### Maximum shift of a host atom, defect formation energy and outward shift of the neighbours, point defects in crystals that contain antimony

Calculated maximum shift of a host atom, defect formation energy and outward shift of the neighbours of 13 point defects in crystals that contain antimony. Method PBEsol, program VASP.

```
crystal,crystal structure,defect,max. shift of a host atom (Å),defect formation energy (eV),mean outward shift of neighbours (Å)
Ga2SbAs,P-4m2,"As vacancy, cell of 31 atoms",0.36,3.1,-0.317
Ga3SbP2,I-4m2,"P vacancy, cell of 29 atoms",0.71,3.0,-0.357
GaBSb2,R3m,"Sb-on-Ga antisite, cell of 28 atoms",0.73,2.0,0.261
BiSb3Te3Se3,–,"Se vacancy (next to 2 Bi and 4 Sb), sheet, cell of 19 atoms",0.21,1.9,-0.123
InAlSb2,P-4m2,"In-on-Sb antisite, cell of 32 atoms",0.22,1.7,-0.037
Nb3Sb,Pm-3n,"Sb-on-Nb antisite, cell of 32 atoms",0.12,1.6,0.043
GaSb,zinc blende,"Ga-on-Sb antisite, cell of 32 atoms",0.19,1.3,-0.186
Cs2SbCl6,I4_1/amd,"Cl vacancy (site 3 of 4), cell of 35 atoms",0.31,1.0,-0.191
AlInSbAs,P3m1,"Sb-on-As antisite (next to 4 In), cell of 36 atoms",0.19,0.4,0.133
Li4Ag2BiSb,P4/nmm,"Ag vacancy (next to 8 Li and 4 Sb), cell of 31 atoms",0.18,0.2,-0.105
GeSb2Te4,R-3m,"Ge-on-Sb antisite, cell of 28 atoms",0.19,0.0,-0.107
Al10Sb5As4P,P1,"P-on-As antisite (site 4 of 4), cell of 40 atoms",0.07,-0.1,-0.068
In4SbP3,Amm2,"P-on-Sb antisite, cell of 32 atoms",0.21,-0.6,-0.188
```

Maximum shift of a host atom is largest for the Sb-on-Ga antisite in GaBSb2 (0.73 Å) and smallest for the P-on-As antisite in Al10Sb5As4P (0.07 Å). Where defect formation energy is higher, maximum shift of a host atom is mostly larger as well. For the Sb-on-Nb antisite in Nb3Sb the defect formation energy is higher than for the P-on-Sb antisite in In4SbP3 (1.6 eV, -0.6 eV), but the maximum shift of a host atom is smaller (0.12 Å, 0.21 Å). Averaged over the 4 crystals that contain gallium, maximum shift of a host atom is 0.50 Å. The remaining crystals average 0.19 Å. Defect energies are for neutral defects, with atoms exchanged with the pure elements.